### Computed maximum zone-centre phonon frequency without LO shift and phonon-limited resistivity at 300 K for crystals of space group P-6m2

Calculated with PBEsol in the unnamed plane-wave code, the maximum zone-centre phonon frequency without LO shift and phonon-limited resistivity at 300 K of 8 crystals of space group P-6m2 are collected in the table below.

| crystal | max. phonon at Γ, no LO shift (cm⁻¹) | resistivity from phonons at 300 K (μΩ cm) |
|---|---|---|
| TaPt6Mo | 196.61 | 28 |
| Pt3Ru3W2 | 233.75 | 22 |
| W2P3 | 549.28 | 32 |
| ZrHfN2 | 652.65 | 15 |
| Ti4AlInC2 | 657.58 | 12 |
| Zr2TaNbN4 | 660.93 | 25 |
| Zr2HfTaN4 | 663.07 | 26 |
| TaRuWC | 693.19 | 35 |

No clear link between the maximum zone-centre phonon frequency without LO shift and the phonon-limited resistivity at 300 K appears among these crystals. Of the entries, 3 contain zirconium, and their mean maximum zone-centre phonon frequency without LO shift is 658.88 cm⁻¹, compared with 466.08 cm⁻¹ for the remaining crystals.